Listed below are 12 crystals that contain lutetium with their transverse speed of sound and volume per atom, all calculated with PET-MAD-S 1.6 using UPET.

```
crystal      structure  transverse speed of sound (km/s)  volume per atom (Å³)
LuYN2           P4/mmm                              3.96                  14.0
Lu4PN3           Pm-3m                              3.48                  15.3
Lu2ScAl9         P-3m1                              3.42                  18.0
LuNb4AgO12         P-1                              2.13                  17.3
LuAuPF             R3m                              2.09                  16.4
LuPd3       Cu3Au type                              2.08                  16.6
LuAlIn2         P4/mmm                              2.07                  21.6
LuGaIn2         P4/mmm                              1.94                  21.7
LuYZnOs          F-43m                              1.81                  19.9
LuYAgOs          F-43m                              1.75                  20.7
LuAg         CsCl type                              1.69                  21.8
LuZnAgP2          P3m1                              1.65                  18.6
```

- Crystals with a higher transverse speed of sound tend to have a smaller volume per atom.
- An exception appears when LuGaIn2 is compared with LuZnAgP2. With a transverse speed of sound of 1.94 km/s against 1.65 km/s, LuGaIn2 has the higher transverse speed of sound, while its volume per atom (21.7 Å³) is larger than that of LuZnAgP2 (18.6 Å³).
- The 4 crystals that contain silver have a mean transverse speed of sound of 1.80 km/s. The others have a mean transverse speed of sound of 2.61 km/s.
- The values of transverse speed of sound span from 3.96 km/s for LuYN2 down to 1.65 km/s for LuZnAgP2.
- With a transverse speed of sound of 2.08 km/s, LuPd3 is close to LuAlIn2 at 2.07 km/s. The volume per atom of LuPd3, 16.6 Å³, differs clearly from the 21.6 Å³ of LuAlIn2.

Whether all of these crystals can be made is not shown by the calculations. Some exist only on paper.